Calculated elastic constant C12, elastic constant C13, Young's modulus and volume per atom of crystals of space group P3m1

The table below gives the elastic constant C12, elastic constant C13, Young's modulus and volume per atom of 13 crystals of space group P3m1, which I calculated with PBEsol in the unnamed plane-wave code.

| crystal | C12 (GPa) | C13 (GPa) | Young's modulus (GPa) | volume per atom (Å³) |
|---|---|---|---|---|
| Nb2WCN2 | 238 | 160 | 577.08 | 10.566 |
| Ti2MoCN2 | 158 | 214 | 462.98 | 9.631 |
| HfWMoC3 | 175 | 249 | 429.60 | 10.771 |
| Si5SnC6 | 106 | 62 | 373.88 | 11.210 |
| TiWC | 171 | 134 | 322.66 | 12.298 |
| B2AsN | 146 | 60 | 284.51 | 9.621 |
| AgIrRuMo | 222 | 135 | 251.26 | 14.762 |
| Al3AsP2 | 53 | 44 | 111.05 | 21.224 |
| Al6GaBAs8 | 52 | 38 | 100.25 | 21.691 |
| In6SbP5 | 46 | 34 | 71.55 | 26.803 |
| Cd4Hg2SeS5 | 48 | 42 | 45.65 | 25.459 |
| Hg4SeS3 | 50 | 42 | 41.60 | 26.201 |
| Mg6Se5S | 42 | 36 | 40.60 | 25.524 |

As a rule, a higher elastic constant C13 goes with a higher elastic constant C12 in this table, with some exceptions. The tendency does not hold for Ti2MoCN2 and AgIrRuMo. Although Ti2MoCN2 has the higher elastic constant C13, 214 GPa compared with 135 GPa, its elastic constant C12 of 158 GPa is lower than the 222 GPa of AgIrRuMo. I see the same kind of exception when comparing HfWMoC3 with Nb2WCN2. The elastic constant C13 of HfWMoC3 is higher, 249 GPa against 160 GPa, yet the elastic constant C12 of HfWMoC3 is lower, 175 GPa against 238 GPa for Nb2WCN2. Mean elastic constant C13: 199 GPa for the 3 crystals that contain molybdenum, 65 GPa for the rest.

The calculations do not establish that each of these crystals can be made, and some of them are purely hypothetical.